## Results for crystals of three elements: shear modulus, elastic constant C33 and density

For 8 crystals of three elements I computed the shear modulus, elastic constant C33 and density with r2SCAN in the unnamed code. The table gives the results.

| crystal | structure | shear modulus (GPa) | C33 (GPa) | density (g/cm³) |
|---|---|---|---|---|
| TaVC | P3m1 | 126 | 481.03 | 10.925 |
| Al3CoCu | P3m1 | 94 | 302.17 | 4.873 |
| WSiAs | P4/nmm | 86 | 290.16 | 10.289 |
| FeNiPd2 | P4/mmm | 79 | 256.65 | 10.239 |
| Fe6Ge2B | P-62m | 85 | 253.37 | 7.965 |
| Zr2InC | P6_3/mmc | 90 | 232.94 | 6.976 |
| Sn2SeS3 | R-3m | 28 | 94.65 | 4.649 |
| ZnAl2Te4 | P-42m | 23 | 57.56 | 4.851 |

Crystals with a higher shear modulus mostly have a higher elastic constant C33 as well. Zr2InC and FeNiPd2 go against this. Zr2InC has the higher shear modulus of the two (90 GPa against 79 GPa), but its elastic constant C33 of 232.94 GPa is lower than the 256.65 GPa of FeNiPd2. Of all entries, TaVC shows the highest shear modulus, at 126 GPa, while the lowest shear modulus belongs to ZnAl2Te4, at 23 GPa.